### Crystals of four elements: calculated transverse speed of sound and elastic constant C11

Here are the transverse speed of sound and elastic constant C11 I calculated for 15 crystals of four elements, using PBEsol as implemented in the unnamed code.

```
crystal	structure	transverse speed of sound (km/s)	C11 (GPa)
B5SbAsP3	R3m	5.271	308
TiNb2AlC2	P6_3/mmc	4.678	369
Nb4WC2N3	P-6m2	4.666	577
Al3CoNiRu	P3m1	3.804	346
Zn3BeSeS3	R3m	2.999	138
Ba2SiGeN4	I-4	2.895	245
ScAlSb2O6	R3m	2.785	208
AlIn3P3N	P3m1	2.718	125
CaInAsO	P6_3mc	2.484	114
Ge3TeSeS	P3m1	2.270	115
CdSnSeS	R3m	2.005	102
Cu2AgPSe4	I-42m	1.912	93
Pb8Te4SeS3	R-3m	1.876	88
GaInBiAs	R3m	1.839	81
GaInAg2Se4	I-4	1.681	72
```

The highest transverse speed of sound belongs to B5SbAsP3 and the lowest transverse speed of sound belongs to GaInAg2Se4, with values of 5.271 km/s and 1.681 km/s. The elastic constant C11 follows the transverse speed of sound fairly well, in the sense that crystals whose transverse speed of sound is higher mostly have a higher elastic constant C11 too.

B5SbAsP3 and Nb4WC2N3 go against the trend. With a transverse speed of sound of 5.271 km/s, B5SbAsP3 lies above Nb4WC2N3 at 4.666 km/s, while its elastic constant C11 is lower, at 308 GPa against 577 GPa. TiNb2AlC2 and Nb4WC2N3 have nearly the same transverse speed of sound, 4.678 km/s and 4.666 km/s, yet their elastic constants C11 differ clearly, at 369 GPa and 577 GPa. If you separate out the 6 crystals that contain selenium, their mean transverse speed of sound is 2.124 km/s, against 3.460 km/s for the remaining ones.